Computed band gaps of crystals that contain strontium

The values of band gaps below were calculated, not measured. They cover 10 crystals that contain strontium and were obtained with AM05 in ABINIT 10.8.3. Before these calculations, the structures had been relaxed with PBE. Unlike the other columns, the mean atomic mass follows from the formula and was not calculated.

```
crystal,structure,band gap (eV),mean atomic mass (u)
SrCaCl4,R-3m,5.1,44.9
SrCaBr2Cl2,R3m,4.6,59.7
Ba2SrHf3O9,P4/mmm,3.6,69.4
Sr2SiCO6,R32,3.3,31.1
Ba2SrTi3O9,Pm,2.2,43.3
BaSrTi2O6,Fm-3m,1.7,41.7
BaSrTi2O6,R-3m,1.7,41.7
BaSrPt10,P6/mmm,0.0,181.3
SrNbO3,cubic perovskite,0.0,45.7
SrN2,I4/mmm,0.0,38.5
```

In these data, the mean atomic mass does not follow the band gap in any clear way. With AM05, calculated band gaps tend to be smaller than measured ones.